We calculated the band gaps of 7 crystals of space group P3_221 with HSEsol, using VASP 6.6.1. The results are shown in the table below. These calculations did not relax the structures themselves. The structures had already been relaxed with PBEsol. The mean atomic mass is given for reference. It follows from the formula and is not something the calculations produce.

```
crystal  band gap (eV)  mean atomic mass (u)
CO2                8.3                  14.7
SiO2               7.6                  20.0
GeO2               5.2                  34.9
TiO2               5.0                  26.6
SnO2               3.3                  50.2
Se                 1.0                  79.0
HgTe               0.7                 164.1
```

In this table, a higher mean atomic mass mostly comes with a smaller band gap. We should read this as a tendency, since not every pair of crystals follows it. GeO2 does not follow this pattern. Its mean atomic mass of 34.9 u is higher than the 26.6 u of TiO2, yet its band gap, 5.2 eV, is larger than that of TiO2 (5.0 eV).